Results for crystals of space group I4/mmm: formation energy, density and volume per atom

Below are the calculated formation energy, density and volume per atom of 9 crystals of space group I4/mmm. The calculations used TPSS as implemented in VASP. The mean atomic mass is not a result of the calculations, but follows directly from the chemical formula.

| crystal | formation energy (eV/atom) | density (g/cm³) | volume per atom (Å³) | mean atomic mass (u) |
|---|---|---|---|---|
| Mg3SeS2 | −1.4913 | 3.186 | 18.762 | 36 |
| Ta2O5 | −2.6896 | 5.449 | 19.236 | 63 |
| HfAl3 | −0.4105 | 6.378 | 16.885 | 65 |
| Ti2Cd | −0.0808 | 6.404 | 17.990 | 69 |
| V2In | 0.0333 | 7.600 | 15.783 | 72 |
| Ba2ZnN2 | −0.4817 | 5.421 | 22.549 | 74 |
| Sn3SeS2 | −0.4720 | 5.423 | 25.477 | 83 |
| Zr2Cd | −0.1316 | 7.449 | 21.912 | 98 |
| Hf2Cd | −0.0932 | 12.177 | 21.337 | 156 |

In most pairs of crystals, the one with the higher formation energy also has the higher density. The comparison of Ba2ZnN2 with Ta2O5 runs against the tendency: the formation energy of Ba2ZnN2 is higher (−0.4817 eV/atom against −2.6896 eV/atom), whereas its density is lower (5.421 g/cm³ against 5.449 g/cm³). The series Ti2Cd −0.0808 eV/atom, Zr2Cd −0.1316 eV/atom, Hf2Cd −0.0932 eV/atom differs in a single element, taken from successive rows of one group, and its formation energy goes up at some steps and down at others.